Results for crystals of space group F-43m that contain nitrogen: minimum direct gaps

I computed the minimum direct gaps for 7 crystals of space group F-43m that contain nitrogen with HSE06@PBE, using GPAW 26.7.0, and collect the results in the following table. I did not relax the structures again, as this had been done beforehand with PBE. The mean atomic mass is not a result of my calculations. It follows directly from the formula.

| crystal | minimum direct gap (eV) | mean atomic mass (u) |
|---|---|---|
| SiGe5N8 | 3.04 | 35.9 |
| Ge5SnN8 | 2.58 | 42.4 |
| Zr5SiN8 | 2.10 | 42.6 |
| HfGe5N8 | 2.54 | 46.7 |
| Zr5SnN8 | 2.05 | 49.1 |
| Hf5SiN8 | 2.28 | 73.8 |
| Hf5SnN8 | 2.00 | 80.2 |

The mean atomic mass and the minimum direct gap tend to move in opposite directions: where the mean atomic mass is higher, the minimum direct gap is mostly smaller. One counterexample is HfGe5N8 compared with Zr5SiN8. Its mean atomic mass is higher (46.7 u versus 42.6 u), while its minimum direct gap is larger (2.54 eV versus 2.10 eV). The mean minimum direct gap is 2.72 eV among the 3 crystals that contain germanium and 2.11 eV among the others.